Calculated energy above the bulk and layer spacing of sheets that contain bromine

We report here the energy above the bulk and layer spacing of 10 sheets that contain bromine, each calculated with PET-OMat-S+D3(BJ) in UPET.

```json
[
  {"crystal": "InBr3", "form": "3 layers", "energy above the bulk (J/m²)": 0.188, "layer spacing (Å)": 6.3442},
  {"crystal": "Mg2SnBr6", "form": "2 layers", "energy above the bulk (J/m²)": 0.195, "layer spacing (Å)": 6.3129},
  {"crystal": "Cd3Br4Cl2", "form": "2 layers", "energy above the bulk (J/m²)": 0.196, "layer spacing (Å)": 6.2441},
  {"crystal": "InBrO", "form": "2 layers", "energy above the bulk (J/m²)": 0.214, "layer spacing (Å)": 8.6838},
  {"crystal": "MgBr2", "form": "4 layers", "energy above the bulk (J/m²)": 0.215, "layer spacing (Å)": 6.2533},
  {"crystal": "GaCuBr4", "form": "3 layers", "energy above the bulk (J/m²)": 0.260, "layer spacing (Å)": 6.0911},
  {"crystal": "Nb3Br8", "form": "3 layers", "energy above the bulk (J/m²)": 0.274, "layer spacing (Å)": 6.5191},
  {"crystal": "Cd2AsBr", "form": "4 layers", "energy above the bulk (J/m²)": 0.292, "layer spacing (Å)": 7.1280},
  {"crystal": "Zn2PBr", "form": "2 layers", "energy above the bulk (J/m²)": 0.305, "layer spacing (Å)": 6.8029},
  {"crystal": "AuBr", "form": "3 layers", "energy above the bulk (J/m²)": 0.315, "layer spacing (Å)": 6.2061}
]
```

Among the crystals listed, the largest layer spacing is found for InBrO, at 8.6838 Å, while GaCuBr4 has the smallest, at 6.0911 Å. Comparing the energy above the bulk with the layer spacing across the table reveals no clear trend. Similar energies above the bulk do not guarantee similar layer spacings: InBrO and MgBr2 have energies above the bulk of 0.214 J/m² and 0.215 J/m² but layer spacings of 8.6838 Å and 6.2533 Å.